The net spin moments per atom reported here for 10 crystals that contain oxygen are calculated values. I obtained them with LDA, as implemented in CP2K, and list them in the table. I took the crystal structures from earlier relaxations performed with r2SCAN. Unlike the other columns, the mean atomic mass is not a result of the calculations but is fixed by the formula.

\begin{tabular}{lrr}
\hline
crystal & net moment per atom (μB) & mean atomic mass (u) \\
\hline
MnO2 (P4\_2nm) & 0.00 & 29 \\
Sc2TiBiO6 (R3) & 0.08 & 44 \\
Ti3VO8 (Cm) & 0.08 & 27 \\
Sc2TiSbO6 (R3) & 0.09 & 36 \\
TiVO4 (Pnc2) & 0.17 & 27 \\
Y3VO6 (P-62m) & 0.20 & 41 \\
TiV3O8 (P2/m) & 0.25 & 27 \\
Ca3Mn2O7 (Cmc2\_1) & 0.50 & 29 \\
MnH4Br2O2 (C2/m) & 0.56 & 28 \\
V2Mn2O7 (C2/m) & 0.91 & 29 \\
\hline
\end{tabular}

At 0.91 μB, the net spin moment per atom of V2Mn2O7 is the largest in the table. The smallest net spin moment per atom, 0.00 μB, belongs to MnO2. The net spin moment per atom and the mean atomic mass show no consistent relation across these crystals. Of the crystals in the table, 4 contain manganese. Their net spin moment per atom averages 0.49 μB, against 0.15 μB for all others.